**Distance to the site's neighbours and maximum gap near the Fermi level of selenium-doped crystals**

Below are calculated values of the distance to the site's neighbours and maximum gap near the Fermi level for 10 selenium-doped crystals, obtained with PBE in VASP 6.6.1.

```
crystal    crystal structure                             defect  mean distance to neighbours (Å)  max. gap near the Fermi level (eV)
LiI                NiAs type         Se-doped, cell of 48 atoms                             2.71                                4.09
BaSrCl2F2               Imma         Se-doped, cell of 24 atoms                             3.26                                3.91
CaS              zinc blende         Se-doped, cell of 32 atoms                             2.84                                3.42
Rb3BrCl2               P-6m2         Se-doped, cell of 24 atoms                             3.50                                3.02
Al2AsP                    Pm         Se-doped, cell of 24 atoms                             2.55                                1.29
ZnTe             zinc blende         Se-doped, cell of 32 atoms                             2.53                                1.03
LuBi2ClO4             P4/mmm         Se-doped, cell of 32 atoms                             3.62                                1.02
BiSbTe3                    –  Se-doped, sheet, cell of 20 atoms                             2.88                                0.77
Al2GaSb3                Imm2         Se-doped, cell of 30 atoms                             2.65                                0.42
GaAlSb2                  R3m         Se-doped, cell of 28 atoms                             2.65                                0.22
```

The largest maximum gap near the Fermi level in the table belongs to Se-doped LiI, at 4.09 eV, while Se-doped GaAlSb2 has the smallest, at 0.22 eV. We see no clear connection between the distance to the site's neighbours and the maximum gap near the Fermi level among these crystals. Se-doped CaS and Se-doped BiSbTe3 differ little in distance to the site's neighbours, at 2.84 Å and 2.88 Å, but clearly in maximum gap near the Fermi level, at 3.42 eV and 0.77 eV.